Calculated elastic constant C44 and formation energy of crystals of space group P4/mmm

We calculated the elastic constant C44 and formation energy of 13 crystals of space group P4/mmm. The method was PET-MAD-S 1.6, and the runs were done in UPET.

```
crystal     C44 (GPa)  formation energy (eV/atom)
HfTiCN         144.62                     -1.5522
ZrNbC2         140.04                     -0.8546
Al2CuIr        116.53                     -0.6386
TiMo3           68.40                     -0.1209
Pt5Rh           48.64                     -0.0240
TaAl6Cu         35.90                     -0.1459
TaRuCN          25.59                     -0.1697
BaSrLi2Br6      18.41                     -2.1588
Cd3PtTeSe3      18.20                     -0.3649
Cs2CuBiF6       17.46                     -2.4277
Cs2LiAsBr6      10.36                     -1.4659
Cs2AgAsBr6       9.59                     -1.2448
K4Cd2CS2         4.03                     -0.1111
```

Put the elastic constant C44 next to the formation energy. No clear pattern shows up in this set. Group the crystals. The 3 that contain caesium have a mean formation energy of -1.7128 eV/atom. The remaining ones have a mean of -0.6141 eV/atom.